Point defects in crystals that contain oxygen: change in volume per atom and distance to the site's neighbours

I calculated the change in volume per atom and distance to the site's neighbours of 9 point defects in crystals that contain oxygen with PET-OMat-S in UPET 0.3.1, and the table below lists the results.

| crystal | crystal structure | defect | change in volume (%) | mean distance to neighbours (Å) |
|---|---|---|---|---|
| ZnGeO3 | R3c | Si-doped, cell of 40 atoms | -1.55 | 1.8521 |
| BaTiO3 | Amm2 | Fe-doped, +0.5% biaxial strain in the (001) plane, cell of 30 atoms | -0.55 | 2.0143 |
| ZrHfTi2O8 | Cm | V-doped, cell of 36 atoms | -0.07 | 1.9769 |
| NbVO5 | Cc | 10% N | 0.42 | 1.9061 |
| Mg4NiO5 | C2/m | Ga-doped, cell of 50 atoms | 0.65 | 2.0630 |
| LaAlO3 | R-3c | 7.14% Ru | 1.05 | 2.0231 |
| MnFe2O4 | spinel | Pt-doped, cell of 28 atoms | 1.16 | 2.0595 |
| Li3PO4 | Pmn2_1 | Na-doped, cell of 32 atoms | 2.90 | 2.2591 |
| Y2O3 | P-3m1 | 5.56% As | 7.49 | 2.7333 |

Y2O3 with 5.56% As has the largest change in volume per atom in the table, 7.49 %, and Si-doped ZnGeO3 the smallest, -1.55 %. Where the change in volume per atom is larger, the distance to the site's neighbours tends to be larger too, with some exceptions. Compare NbVO5 with 10% N with Fe-doped BaTiO3: the first has the larger change in volume per atom (0.42 % against -0.55 %) and still the smaller distance to the site's neighbours (1.9061 Å against 2.0143 Å).